# How crystals that contain tellurium compare in formation energy, mean nearest-neighbour distance and density

For 9 crystals that contain tellurium, we calculated the formation energy, mean nearest-neighbour distance and density. The calculations used PBEsol and were carried out in VASP. A calculation does not prove that a crystal can be made. Some of the crystals here exist only on paper.

| crystal | formation energy (eV/atom) | mean nearest-neighbour distance (Å) | density (g/cm³) |
|---|---|---|---|
| Li4TeO5 (P-1) | -1.8546 | 1.9748 | 4.27 |
| TiTe2O6 (P2_1/c) | -1.7625 | 1.9016 | 4.57 |
| LiTeH (Pmc2_1) | -0.3932 | 2.0543 | 3.36 |
| Pd4Bi4Te3Se (R3) | -0.3610 | 2.7052 | 9.97 |
| Cd4Hg4TeSe4S3 (R3m) | -0.3550 | 2.5946 | 6.65 |
| ZnCdSnTe3 (P3m1) | -0.2040 | 2.7760 | 5.39 |
| FeNi2Te4 (spinel) | -0.1411 | 2.4321 | 7.87 |
| GeSnTe3S (P1) | -0.0793 | 2.4712 | 5.29 |
| GaIn2FeTe6 (P-6m2) | -0.0362 | 2.7180 | 6.30 |

Crystals with a higher formation energy tend to have a larger mean nearest-neighbour distance as well. The tendency does not hold for FeNi2Te4 and Pd4Bi4Te3Se. Of the two, FeNi2Te4 has the higher formation energy, at -0.1411 eV/atom compared with -0.3610 eV/atom. But its mean nearest-neighbour distance of 2.4321 Å is smaller than the 2.7052 Å of Pd4Bi4Te3Se. The formation energy spans a range from -1.8546 eV/atom for Li4TeO5 to -0.0362 eV/atom for GaIn2FeTe6.